For 7 crystals that contain silicon we calculated the volume per atom and maximum zone-centre phonon frequency without LO shift with PBEsol in VASP, and the table collects the results. The column with the mean atomic mass needs no calculation at all. You can read it off the formula.

```json
[
  {"crystal": "NbPdSi (Pnma)", "volume per atom (Å³)": 14.8, "mean atomic mass (u)": 75.8, "max. phonon at Γ, no LO shift (cm⁻¹)": 397.23},
  {"crystal": "LaSi2 (I4/mmm)", "volume per atom (Å³)": 24.5, "mean atomic mass (u)": 65.0, "max. phonon at Γ, no LO shift (cm⁻¹)": 477.82},
  {"crystal": "HfTiSi4 (P2/c)", "volume per atom (Å³)": 14.8, "mean atomic mass (u)": 56.4, "max. phonon at Γ, no LO shift (cm⁻¹)": 408.45},
  {"crystal": "MgSiSbN (P3m1)", "volume per atom (Å³)": 19.6, "mean atomic mass (u)": 47.0, "max. phonon at Γ, no LO shift (cm⁻¹)": 854.99},
  {"crystal": "ZnGa6SiN8 (P-42m)", "volume per atom (Å³)": 11.1, "mean atomic mass (u)": 39.0, "max. phonon at Γ, no LO shift (cm⁻¹)": 799.96},
  {"crystal": "Si2GeN4 (Imma)", "volume per atom (Å³)": 8.8, "mean atomic mass (u)": 26.4, "max. phonon at Γ, no LO shift (cm⁻¹)": 902.58},
  {"crystal": "SiO2 (P6_322)", "volume per atom (Å³)": 16.0, "mean atomic mass (u)": 20.0, "max. phonon at Γ, no LO shift (cm⁻¹)": 1246.78}
]
```

In general, a higher mean atomic mass comes with a lower maximum zone-centre phonon frequency without LO shift in this table, with some exceptions. One pair that breaks the pattern is LaSi2 and HfTiSi4. The mean atomic mass of LaSi2 is 65.0 u and that of HfTiSi4 is 56.4 u, yet the maximum zone-centre phonon frequency without LO shift of LaSi2, 477.82 cm⁻¹, is higher than the 408.45 cm⁻¹ of HfTiSi4.